We calculated the ionisation energy and band gap for 17 films that contain selenium using HSE06@PBE in GPAW 26.7.0, and the results are gathered in the table. The crystal structures were relaxed beforehand with PBE, a different method from the one used for the values here.

```
crystal	crystal structure	film	ionisation energy (eV)	band gap (eV)
ZnCd3Te2Se2(010)	Cm	6.6 Å	5.94	2.185
LaSeBr(010)	Pnma	9.0 Å	6.87	3.380
CaSeO3(110)	Pnma	5.2 Å	7.37	6.007
Zn3TeSeS(010)	Cm	8.2 Å	6.29	2.897
Pb3Te2Se(11-20)	P-3m1	9.1 Å	5.11	1.429
BaAg2SnSe4(010)	I222	3.9 Å	6.35	2.672
AgSbTeSe(11-20)	P3m1	8.5 Å	5.44	1.405
GaPSe4(100)	I-4	6.0 Å	6.39	2.484
MgCd2Se3(10-10)	P6_3mc	3.8 Å	6.32	2.836
SnSeS(110)	Imma	13.5 Å	6.42	1.210
Cd2HgSeS2(11-20)	P3m1	8.6 Å	6.39	1.969
MgCdSeS(11-20)	R3m	8.4 Å	6.81	3.030
ZnSe2(110)	Pa-3	6.7 Å	5.65	1.572
ZnCd2Se3(100)	I-4m2	4.3 Å	6.30	2.760
Bi2Se3(001)	Pnma	5.7 Å	5.57	1.176
BeCd2Se2S(010)	Imm2	6.1 Å	5.74	2.172
Cd3TeSe2(110)	–	13 Å, Te at the surface	5.74	1.537
```

There is a general tendency for a higher ionisation energy to go with a larger band gap. Do not expect it to hold for every pair. Compare SnSeS(110) with ZnCd3Te2Se2(010). The ionisation energy is 6.42 eV for SnSeS(110) and 5.94 eV for ZnCd3Te2Se2(010), so SnSeS(110) has the higher ionisation energy. Even so, its band gap is smaller: 1.210 eV against 2.185 eV.

Likewise, Cd2HgSeS2(11-20) has a higher ionisation energy than Zn3TeSeS(010) (6.39 eV and 6.29 eV), while its band gap of 1.969 eV is smaller than the 2.897 eV found for Zn3TeSeS(010). Of all entries, CaSeO3(110) has the largest band gap (6.007 eV) and Bi2Se3(001) has the smallest band gap (1.176 eV).